## Crystals of space group I4_1/a: volume per atom and band gap

The table lists 8 crystals of space group I4_1/a with their volume per atom and band gap. All values were calculated with PBEsol in SIESTA.

```
crystal  volume per atom (Å³)  band gap (eV)
AgO                      12.9          0.000
AuSn4                    25.7          0.000
LuVO4                    11.2          2.481
TaAlO4                    9.6          3.515
NaReO4                   14.0          3.533
CaWO4                    12.9          3.911
BaMoO4                   16.3          3.932
ZrHfO4                   11.0          4.137
```

No clear link between the volume per atom and the band gap appears in these data. AuSn4 has the largest volume per atom, with 25.7 Å³. TaAlO4 has the smallest, with 9.6 Å³.